### Minimum direct gaps of selected crystals of three elements

The table lists the minimum direct gaps of 9 crystals of three elements, calculated at the LDA level with VASP 6.6.1. The mean atomic mass requires no calculation and is obtained from the chemical formula.

```
crystal,minimum direct gap (eV),mean atomic mass (u)
TaNbO5 (I4mm),1.2,50.6
TiSiO4 (P-6m2),4.0,23.3
ZrTiO4 (Cmmm),2.3,33.8
Na2SO4 (Fddd),5.3,20.3
YGa5N6 (P3m1),1.8,43.5
Sr2TiO4 (I4/mmm),2.1,41.0
TiSi3O8 (R3m),4.4,21.7
MgSnO3 (R-3),3.1,38.2
KBaH3 (cubic perovskite),1.6,35.9
```

Among the crystals considered, Na2SO4 has the largest minimum direct gap (5.3 eV), while TaNbO5 has the smallest (1.2 eV). In general, the mean atomic mass is lower where the minimum direct gap is larger, although the relation is not strict. This tendency is not without exceptions. Although Sr2TiO4 has the larger minimum direct gap (2.1 eV against 1.6 eV for KBaH3), its mean atomic mass of 41.0 u is higher than that of KBaH3, 35.9 u.